The table lists the maximum gap near the Fermi level and maximum atomic spin moment of 8 point defects in crystals that contain silicon, calculated with LDA in SIESTA. Before these calculations, all structures had been relaxed with PBE.

| crystal | crystal structure | defect | max. gap near the Fermi level (eV) | max. spin moment of an atom (μB) |
|---|---|---|---|---|
| CrSiTe3 | – | Cr-on-Si antisite, sheet, cell of 30 atoms | 0.226 | 3.079 |
| SiGeSnN4 | Pm | Sn vacancy (site 1 of 2), cell of 27 atoms | 0.826 | 0.799 |
| Sc2Si2O7 | C2/m | Sb-doped, cell of 33 atoms | 1.962 | 0.294 |
| Si2GeN4 | Cc | Si vacancy (site 1 of 2), cell of 27 atoms | 2.278 | 0.639 |
| Si3Ge3N8 | R3 | Ge vacancy, cell of 27 atoms | 2.384 | 0.701 |
| Si3N4 | P31c | C-doped, cell of 28 atoms | 3.376 | 0.533 |
| Si2N2O | Cmc2_1 | F-doped, cell of 30 atoms | 3.818 | 0.208 |
| Mg2SiO4 | spinel | Al-doped, cell of 56 atoms | 4.562 | 0.084 |

Of all entries, the Cr-on-Si antisite in CrSiTe3 has the largest maximum atomic spin moment, 3.079 μB, and Al-doped Mg2SiO4 the smallest, 0.084 μB. As a tendency, maximum atomic spin moment and maximum gap near the Fermi level move in opposite directions across these crystals. The Ge vacancy in Si3Ge3N8 has a larger maximum atomic spin moment than Sb-doped Sc2Si2O7 (0.701 μB against 0.294 μB), yet its maximum gap near the Fermi level is larger: 2.384 eV against 1.962 eV. The mean maximum atomic spin moment is 0.195 μB among the 3 crystals that contain oxygen and 1.150 μB among the others.